### Calculated volume per atom, maximum atomic spin moment and density of crystals of the CsCl type

We calculated the volume per atom, maximum atomic spin moment and density of 9 crystals of the CsCl type with RPBE, using GPAW, and collect the results in the table below. Unlike the other columns, the mean atomic mass does not result from the calculations and is obtained from the formula alone.

| crystal | volume per atom (Å³) | mean atomic mass (u) | max. spin moment of an atom (μB) | density (g/cm³) |
|---|---|---|---|---|
| MnHg | 18.89 | 127.8 | 3.814 | 11.23 |
| MnAu | 17.06 | 126.0 | 3.892 | 12.26 |
| FePt | 14.71 | 125.5 | 3.054 | 14.16 |
| RuMo | 15.25 | 98.5 | 0.409 | 10.73 |
| MnZn | 14.41 | 60.2 | 3.415 | 6.93 |
| FeCo | 11.91 | 57.4 | 2.848 | 8.00 |
| FeNi | 12.01 | 57.3 | 2.855 | 7.92 |
| AlFe | 12.25 | 41.4 | 0.770 | 5.61 |
| MnAl | 13.94 | 41.0 | 2.616 | 4.88 |

The mean atomic mass and the maximum atomic spin moment are positively correlated: where the mean atomic mass is higher, the maximum atomic spin moment is usually larger too. This trend is not without exceptions. RuMo has a higher mean atomic mass than FeNi (98.5 u against 57.3 u), yet its maximum atomic spin moment is smaller (0.409 μB against 2.855 μB). Averaged over the 4 crystals that contain manganese, the maximum atomic spin moment is 3.434 μB, against 1.987 μB for the others. Among the crystals considered, MnAu has the largest maximum atomic spin moment (3.892 μB), whereas RuMo has the smallest maximum atomic spin moment (0.409 μB). A comparison of AlFe and MnAl reveals a clear difference in maximum atomic spin moment (0.770 μB and 2.616 μB) despite nearly equal values of the mean atomic mass (41.4 u and 41.0 u).